For 20 crystals of space group P3m1, the table gives the formation energy and mean nearest-neighbour distance as obtained from PET-OMat-S calculations carried out with UPET. The column with the mean atomic mass is taken from the formula of each crystal rather than computed.

```
crystal	formation energy (eV/atom)	mean atomic mass (u)	mean nearest-neighbour distance (Å)
Ta3Nb5N8	-1.1661	69.96	2.24
ZnBeSe2	-0.7100	58.08	2.31
MnZnSe2	-0.5492	69.56	2.51
NiPd2PtSi2	-0.5459	87.13	2.42
Cd2HgSe2S	-0.4781	102.57	2.64
Al2CS	-0.4698	24.51	2.05
NiPd2RuSi2	-0.4062	71.46	2.47
ZnPbTe2	-0.3273	131.94	2.82
AlGa3In4N8	-0.2736	50.47	2.03
B3AsP2	-0.2620	28.22	1.98
CdCu3S4	-0.2408	53.91	2.30
In6AsP5	-0.2258	76.56	2.59
Co5Ni3SiGe3	-0.2217	59.73	2.36
Ga4In2SbAs5	-0.2210	83.74	2.56
ZnSnAs2	-0.1493	83.48	2.55
AlCuIr2	-0.1384	118.74	2.60
FeCu2Se2S	-0.1095	62.16	2.33
Mg5In3	-0.0225	58.25	3.15
HfWSi	0.0428	130.14	2.55
Ni2AgRh	0.1971	82.04	2.54
```

Of the crystals listed, Mg5In3 has the largest mean nearest-neighbour distance, 3.15 Å, and B3AsP2 the smallest, 1.98 Å. Crystals with a higher mean atomic mass tend to have a larger mean nearest-neighbour distance as well, although the trend is not without exceptions. NiPd2PtSi2 and Mg5In3 show that the rule can fail. The mean atomic mass is higher for NiPd2PtSi2 (87.13 u) than for Mg5In3 (58.25 u), whereas the mean nearest-neighbour distance is smaller for NiPd2PtSi2 (2.42 Å) than for Mg5In3 (3.15 Å).